I ran r2SCAN calculations in VASP 6.6.1 for 10 point defects in crystals that contain germanium, and the table gives the distance to the site's neighbours and change in volume per atom that came out of them.

```json
[
  {"crystal": "SiGeSn", "crystal structure": "P3m1", "defect": "Al-doped, cell of 36 atoms", "mean distance to neighbours (Å)": 2.50, "change in volume (%)": -0.087},
  {"crystal": "Si5Ge7", "crystal structure": "P3m1", "defect": "5% P", "mean distance to neighbours (Å)": 2.42, "change in volume (%)": -0.001},
  {"crystal": "SiGeSn2", "crystal structure": "R3m", "defect": "Sb-doped, cell of 28 atoms", "mean distance to neighbours (Å)": 2.74, "change in volume (%)": 0.231},
  {"crystal": "Si5GeN8", "crystal structure": "Cc", "defect": "Al-doped, cell of 28 atoms", "mean distance to neighbours (Å)": 1.83, "change in volume (%)": 1.705},
  {"crystal": "Si11Ge3", "crystal structure": "Cm", "defect": "Bi-doped, cell of 28 atoms", "mean distance to neighbours (Å)": 2.67, "change in volume (%)": 2.118},
  {"crystal": "SiGe4", "crystal structure": "C2/m", "defect": "25% As", "mean distance to neighbours (Å)": 2.51, "change in volume (%)": 2.186},
  {"crystal": "SiGe5Sn2", "crystal structure": "P3m1", "defect": "Sb-doped, cell of 32 atoms", "mean distance to neighbours (Å)": 2.75, "change in volume (%)": 2.285},
  {"crystal": "CdGeP2", "crystal structure": "I-42d", "defect": "Te-doped, cell of 32 atoms", "mean distance to neighbours (Å)": 2.75, "change in volume (%)": 2.827},
  {"crystal": "Ti4Si3Ge", "crystal structure": "Fmmm", "defect": "16.7% As", "mean distance to neighbours (Å)": 2.87, "change in volume (%)": 3.137},
  {"crystal": "Co2SiGe", "crystal structure": "P2_1", "defect": "25% Sb", "mean distance to neighbours (Å)": 2.72, "change in volume (%)": 6.198}
]
```

Crystals with a larger change in volume per atom mostly have a larger distance to the site's neighbours as well. The tendency does not hold for SiGe4 with 25% As and Sb-doped SiGeSn2. The change in volume per atom of SiGe4 with 25% As is 2.186 % and that of Sb-doped SiGeSn2 is 0.231 %, but the distance to the site's neighbours of SiGe4 with 25% As, 2.51 Å, is smaller than the 2.74 Å of Sb-doped SiGeSn2. The 3 crystals that contain tin have a mean change in volume per atom of 0.810 %, the others one of 2.596 %. The change in volume per atom ranges from -0.087 % for Al-doped SiGeSn to 6.198 % for Co2SiGe with 25% Sb.